Using the unnamed code with PBEsol, we computed the ionisation energy, minimum direct gap and electron affinity of 11 films with (010) faces, and the table reports the results.

```
crystal,crystal structure,film,ionisation energy (eV),minimum direct gap (eV),electron affinity (eV)
GaAlP2(010),Pmc2_1,20.0 Å,5.4,1.52,3.905
ScAlIn2N4(010),Cm,8.5 Å,4.9,1.20,3.719
TlAgSe(010),Pnma,9.2 Å,4.9,1.11,3.738
CdPbAsP(010),Cc,8.6 Å,5.0,0.48,4.508
CdSiN2(010),Pna2_1,16.7 Å,5.7,1.83,4.194
AlGaIn2As3P(010),Cm,4.1 Å,5.3,1.85,3.697
Ge3SnTe2Se2(010),Cm,10.3 Å,4.6,0.61,4.150
GaInAsP(010),Cm,6.1 Å,5.1,0.63,4.781
LaTaO4(010),P2/c,11.3 Å,6.8,3.89,2.985
Sc2GeTe3Se(010),Imm2,5.8 Å,4.7,0.93,4.268
MgZnO2(010),Pmc2_1,16.8 Å,5.2,1.66,3.506
```

A higher ionisation energy is mostly accompanied by a larger minimum direct gap in this set, though not in every case. An example that departs from the trend is CdPbAsP(010). Its ionisation energy of 5.0 eV lies above the 4.7 eV of Sc2GeTe3Se(010), yet its minimum direct gap is smaller: 0.48 eV against 0.93 eV. The minimum direct gap ranges from 0.48 eV for CdPbAsP(010) to 3.89 eV for LaTaO4(010).